**Band gaps in crystals that contain oxygen, computed values**

This table holds the band gaps of 15 crystals that contain oxygen. The numbers come from LDA calculations run in Quantum ESPRESSO 7.5. The structures used here come from an earlier relaxation with PBE, which is another method. The column with mean atomic mass is not a result of the calculations. It follows directly from the formula.

| crystal | mean atomic mass (u) | band gap (eV) |
|---|---|---|
| SrHfO3 (cubic perovskite) | 62.82 | 3.67 |
| ZrHfO4 (Cmmm) | 55.62 | 3.48 |
| LaYScSbO6 (R3) | 49.05 | 2.93 |
| Ca2ZrTiO6 (Amm2) | 31.52 | 2.93 |
| Hf3SiO8 (C2/m) | 57.63 | 2.60 |
| ZrSnPb2O6 (P4mm) | 72.03 | 2.31 |
| HfPbO3 (cubic perovskite) | 86.74 | 2.30 |
| PbTiO3 (P4mm) | 60.61 | 1.89 |
| LaCuSO (P4/nmm) | 62.63 | 1.61 |
| YBi2ClO4 (P4/mmm) | 75.79 | 1.28 |
| VO2 (rutile) | 27.65 | 0.00 |
| CoSbO4 (I-4m2) | 40.78 | 0.00 |
| Sr2PdIrO6 (I4/m) | 56.99 | 0.00 |
| NbRuPb2O6 (I4/m) | 70.44 | 0.00 |
| NbO2 (P4_2/mnm) | 41.63 | 0.00 |

Split the table into two groups. The 4 crystals that contain hafnium have a mean band gap of 3.01 eV. The rest have a mean of 1.18 eV. In this table, band gap and mean atomic mass show no clear relation.

Measured band gaps are usually larger than those from LDA.